Table of band gap and mean nearest-neighbour distance for films that contain gallium

For 7 films that contain gallium, the table gives the band gap and mean nearest-neighbour distance, all calculated in VASP 6.6.1 at the PBEsol level.

```
crystal	crystal structure	film	band gap (eV)	mean nearest-neighbour distance (Å)
LuGa3(111)	Cu3Au type	9.6 Å	0.000	2.867
GaAlSb2(11-20)	P3m1	8.7 Å	0.916	2.635
GaIn4As5(100)	I-4	4.7 Å	0.000	2.597
AlGaSbAs(11-20)	R3m	6.3 Å	0.000	2.500
GaCo3(0001)	P6_3/mmc	8.1 Å	0.000	2.435
ZrGaCo2(110)	Heusler	4.2 Å	0.000	2.404
AlGa4P5(100)	I-4m2	5.8 Å	0.306	2.337
```

At 2.867 Å, the mean nearest-neighbour distance of LuGa3(111) is the largest mean nearest-neighbour distance here. The smallest mean nearest-neighbour distance is that of AlGa4P5(100), at 2.337 Å. There is no clear connection between the mean nearest-neighbour distance and the band gap for these crystals.